In the table, 10 elemental crystals appear with their elastic constant C13, elastic constant C12 and Young's modulus. Each value was calculated with LDA in CP2K.

\begin{tabular}{lrrrr}
\hline
crystal & structure & C13 (GPa) & C12 (GPa) & Young's modulus (GPa) \\
\hline
Te & P3\_221 & 35.8 & 15.14 & 62.23 \\
Ge & I4/mmm & 34.5 & 44.80 & 97.28 \\
Al & hcp & 57.4 & 63.87 & 55.25 \\
Si & I4/mmm & 46.1 & 61.15 & 121.56 \\
Co & hcp & 146.6 & 208.72 & 329.22 \\
Se & P3\_221 & 35.1 & 15.16 & 64.13 \\
Se & P3\_121 & 35.2 & 15.13 & 64.73 \\
Si & R-3 & 44.9 & 43.85 & 163.33 \\
Sn & I4\_1/amd & 37.4 & 56.22 & 64.26 \\
Ge & I4\_1/amd & 45.8 & 18.86 & 133.82 \\
\hline
\end{tabular}

The highest elastic constant C13 in the table belonged to Co, at 146.6 GPa, while Ge (I4/mmm) had the lowest elastic constant C13, at 34.5 GPa. On the whole, the elastic constant C12 was higher where the elastic constant C13 was higher. Comparing Te with Ge (I4/mmm) gave a counterexample. The elastic constant C13 of Te, 35.8 GPa, was higher than that of Ge (I4/mmm), 34.5 GPa, whereas its elastic constant C12, 15.14 GPa, was lower than the 44.80 GPa found for Ge (I4/mmm).